# On the maximum atomic spin moments of crystals of three elements

For 8 crystals of three elements, the maximum atomic spin moments were calculated with vdW-DF-cx using SIESTA, and the results are gathered in the following table. The crystal structures used in these calculations had previously been relaxed with rev-vdW-DF2. Unlike the other columns, the mean atomic mass is not calculated but simply follows from the formula of each crystal.

<table>
<tr><th>crystal</th><th>structure</th><th>max. spin moment of an atom (μB)</th><th>mean atomic mass (u)</th></tr>
<tr><td>FeNiCl4</td><td>C2/m</td><td>3.6</td><td>42.7</td></tr>
<tr><td>MnNi2Cl6</td><td>C2/m</td><td>4.6</td><td>42.8</td></tr>
<tr><td>FeSbO3</td><td>P4mm</td><td>3.7</td><td>45.1</td></tr>
<tr><td>FeNiBr4</td><td>C2/m</td><td>3.6</td><td>72.4</td></tr>
<tr><td>ReWS4</td><td>P-6m2</td><td>0.0</td><td>83.0</td></tr>
<tr><td>CrSiTe3</td><td>R-3</td><td>3.1</td><td>92.6</td></tr>
<tr><td>FeNiI4</td><td>C2/m</td><td>3.5</td><td>103.7</td></tr>
<tr><td>ReMoTe4</td><td>P-6m2</td><td>0.1</td><td>132.1</td></tr>
</table>

- The largest maximum atomic spin moment in the table is found for MnNi2Cl6, namely 4.6 μB, and the smallest for ReWS4, namely 0.0 μB.
- As a rough tendency, rather than a strict rule, the mean atomic mass is lower for those crystals whose maximum atomic spin moment is larger.
- An exception can be seen in FeNiI4 compared with ReWS4, since FeNiI4 has a larger maximum atomic spin moment (3.5 μB as opposed to 0.0 μB) but a higher mean atomic mass (103.7 u as opposed to 83.0 u).
- Taken as a group, the 4 crystals that contain nickel show a mean maximum atomic spin moment of 3.8 μB, compared with 1.7 μB for the others.